Below are 20 crystals that contain strontium. For each one, the table shows the band gap, effective electron mass and formation energy that come out of our PBEsol calculations in VASP 6.6.1.

```
crystal            structure  band gap (eV)  electron mass (mₑ)  formation energy (eV/atom)
Sr3TeO6                  R-3          3.265                0.45                     -2.4359
SrLi4Se2I2            P4/mmm          1.989                0.55                     -1.3732
BaSrSn2O4               P2_1          1.596                0.69                     -2.0844
SrSn2PbO6              Fm-3m          1.362                0.22                     -1.8831
BaSr2Sn3O9            P4/mmm          1.105                0.19                     -2.3178
SrLiAs                 P-6m2          0.596                0.79                     -0.9500
Sr2ZrTiO6             P4/mbm          1.991                0.64                     -3.3350
SrAg2Te2               P-3m1          0.811                0.09                     -0.7054
SrCaSn2O6              I-42m          2.041                0.30                     -2.3255
Sr3Hf2SnO9              Cmmm          3.908                0.41                     -3.0967
SrAs2C                  R-3m          0.628                0.20                      0.2673
Sr3MgSe4               Pm-3m          0.706                0.13                     -1.7713
SrMgO4                P2_1/c          2.611                1.18                     -1.8560
SrZrO3                  Pnma          3.730                0.67                     -3.4164
Cs2Sr2Br3Cl3           P-4m2          4.496                0.38                     -2.2173
Ba2SrZr2Nb2O12          R-3m          2.144                0.58                     -3.1707
SrMg2N2                 P4mm          1.158                0.22                     -0.7155
Sr4Ta2AlGaO12           P4/m          2.976                1.01                     -3.0058
NaSrAs          half-Heusler          1.275                0.17                     -0.8364
Sr3CaAl6O13              R3m          3.469                0.45                     -3.0795
```

SrAs2C has the highest formation energy in the table, 0.2673 eV/atom, and SrZrO3 has the lowest, -3.4164 eV/atom. Formation energy and band gap tend to pull in opposite directions here: a higher formation energy usually comes with a smaller band gap. Cs2Sr2Br3Cl3 breaks this: its formation energy is -2.2173 eV/atom against -3.3350 eV/atom for Sr2ZrTiO6, so it has the higher formation energy, yet its band gap of 4.496 eV is larger than the 1.991 eV of Sr2ZrTiO6. Another pair that doesn't fit is SrLi4Se2I2 and BaSr2Sn3O9. If you put their numbers side by side, the formation energy is -1.3732 eV/atom for SrLi4Se2I2 and -2.3178 eV/atom for BaSr2Sn3O9, so SrLi4Se2I2 has the higher formation energy. The band gap, though, is 1.989 eV for SrLi4Se2I2 and 1.105 eV for BaSr2Sn3O9, which makes it larger for SrLi4Se2I2. Group the 3 crystals that contain arsenic together, and their mean formation energy comes to -0.5064 eV/atom. The rest come to -2.2817 eV/atom.

The band gaps we calculate with PBEsol are usually smaller than the measured ones.